### Densities of states near the Fermi level of crystals of space group I4/mmm

In this section I turn to 13 crystals of space group I4/mmm. Their densities of states near the Fermi level, as listed below, come from calculations with optB88-vdW that I carried out in VASP 6.6.1. The atomic positions and cell shapes are those obtained by an earlier relaxation with PBE. The mean atomic mass is derived from the formula of each crystal and not from the calculations.

| crystal | mean atomic mass (u) | DOS within 0.2 eV of the Fermi level (states/eV per atom) |
|---|---|---|
| V2O5 | 26.0 | 0.314 |
| MnAl4Ni | 36.9 | 0.357 |
| ZrV2N3 | 39.2 | 0.686 |
| MnAl4Ag | 45.1 | 0.424 |
| Nb2S5 | 49.4 | 0.464 |
| ZrNb2N3 | 53.2 | 0.414 |
| ZrRu2N3 | 55.9 | 0.595 |
| MnAl4Pt | 59.7 | 0.398 |
| Ta2S5 | 74.6 | 0.445 |
| Ta2VC3 | 74.8 | 0.420 |
| Ta2MoC3 | 82.3 | 0.381 |
| ZrTa2N3 | 82.5 | 0.401 |
| Ta2WC3 | 97.0 | 0.388 |

The density of states near the Fermi level gives little indication of the mean atomic mass here. The two do not appear to be related in any clear way. Going down the group in the series ZrV2N3 0.686 states/eV per atom, ZrNb2N3 0.414 states/eV per atom, ZrTa2N3 0.401 states/eV per atom, I find that the density of states near the Fermi level decreases at every step.